# Comparing minimum direct gap, mean nearest-neighbour distance and ionisation energy across sheets that contain hafnium

We used GPAW 26.7.0 with PBEsol to calculate the minimum direct gap, mean nearest-neighbour distance and ionisation energy of 9 sheets that contain hafnium. The table shows what came out.

```
crystal     minimum direct gap (eV)  mean nearest-neighbour distance (Å)  ionisation energy (eV)
HfPtSe4                       0.655                                 2.56                    5.09
Zr3HfSe6S2                    0.356                                 2.61                    5.64
Hf3TeSeS4                     1.269                                 2.58                    5.67
Hf3SnSe7S                     0.759                                 2.62                    5.72
HfMoSnS6                      0.263                                 2.45                    5.76
HfS3                          1.029                                 2.34                    5.88
Hf2SeS3                       0.811                                 2.55                    5.94
Hf2PtSnS8                     1.326                                 2.48                    6.27
HfSnN2Cl2                     2.412                                 2.31                    7.01
```

The largest minimum direct gap we found belongs to HfSnN2Cl2, at 2.412 eV. The smallest belongs to HfMoSnS6, at 0.263 eV. Crystals with a higher ionisation energy mostly also have a larger minimum direct gap. HfMoSnS6 and HfPtSe4 depart from this pattern. The ionisation energy is higher for HfMoSnS6 (5.76 eV) than for HfPtSe4 (5.09 eV), yet the minimum direct gap of HfMoSnS6, at 0.263 eV, is smaller than the 0.655 eV found for HfPtSe4. The same thing happens with Hf2SeS3 and Hf3TeSeS4. Even though Hf2SeS3 has the higher ionisation energy, at 5.94 eV versus 5.67 eV, its minimum direct gap is smaller: 0.811 eV for Hf2SeS3 and 1.269 eV for Hf3TeSeS4. Zr3HfSe6S2 and Hf3TeSeS4 have nearly the same ionisation energy (5.64 eV and 5.67 eV), but their minimum direct gaps are clearly different (0.356 eV and 1.269 eV).